Calculated mean nearest-neighbour distance and lattice parameter c for crystals of space group P4_2/mnm

For 10 crystals of space group P4_2/mnm, the table gives mean nearest-neighbour distance and lattice parameter c. Everything in it was computed with LDA in CP2K.

```
crystal  mean nearest-neighbour distance (Å)   c (Å)
GaN                                     1.91  3.1692
ZrO2                                    2.08  3.2254
MgO                                     1.95  3.2631
GeO2                                    1.86  2.8526
CrO2                                    1.86  2.8295
ZnO                                     1.92  3.2190
SnO2                                    2.04  3.1877
AlN                                     1.85  3.0774
TiO2                                    1.93  2.9220
ScN                                     2.07  3.6410
```

There is a general tendency for the mean nearest-neighbour distance to be larger where the lattice parameter c is larger, with some exceptions. It doesn't hold for GaN and TiO2. With 3.1692 Å against 2.9220 Å, GaN has the larger lattice parameter c of the two, yet its mean nearest-neighbour distance (1.91 Å) is smaller than that of TiO2 (1.93 Å). Of all the crystals listed, ZrO2 has the largest mean nearest-neighbour distance and AlN the smallest mean nearest-neighbour distance: 2.08 Å and 1.85 Å, respectively.